**Calculated density, mean nearest-neighbour distance and bulk modulus of crystals that contain hafnium**

For 11 crystals that contain hafnium, the density, mean nearest-neighbour distance and bulk modulus were calculated with MACE-MPA-0 in MACE. The values are collected in the following table. The mean atomic mass in the table is not a calculated result but follows directly from the chemical formula.

\begin{tabular}{lrrrrr}
\hline
crystal & structure & density (g/cm³) & mean atomic mass (u) & mean nearest-neighbour distance (Å) & bulk modulus (GPa) \\
\hline
HfSO & P2\_13 & 8.20 & 75.52 & 2.24 & 135.71 \\
HfSiGe2O8 & C2 & 3.67 & 39.99 & 1.72 & 18.04 \\
Zr2HfS3 & R32 & 7.23 & 76.19 & 2.62 & 178.02 \\
Hf2GeSnO8 & Cmm2 & 7.87 & 56.36 & 1.99 & 190.80 \\
HfTiCrN3 & Imm2 & 8.85 & 53.40 & 2.10 & 217.84 \\
Hf2VN3 & P2/m & 11.40 & 74.99 & 2.19 & 239.58 \\
HfTaGaCo3 & P-6m2 & 12.34 & 100.99 & 2.52 & 182.88 \\
Sr2ZrHfP4 & Imma & 5.14 & 71.11 & 2.75 & 78.77 \\
Hf5C2N3 & C2/m & 13.37 & 95.85 & 2.26 & 289.00 \\
ZrHfTi2N4 & Cm & 8.04 & 52.68 & 2.16 & 248.49 \\
HfTiTa2O8 & Immm & 8.33 & 59.69 & 2.03 & 202.30 \\
\hline
\end{tabular}

The table shows a tendency for the density to be higher in crystals whose bulk modulus is higher. The trend does not hold for ZrHfTi2N4 and HfTaGaCo3. Although the bulk modulus of ZrHfTi2N4 is higher, at 248.49 GPa compared with 182.88 GPa, its density is lower: 8.04 g/cm³ against 12.34 g/cm³. The mean bulk modulus is 248.73 GPa among the 4 crystals that contain nitrogen and 140.93 GPa among the others. The bulk modulus ranges from 18.04 GPa for HfSiGe2O8 to 289.00 GPa for Hf5C2N3.

Calculations such as these cannot establish that every crystal here can be made, and some of the crystals exist only on paper.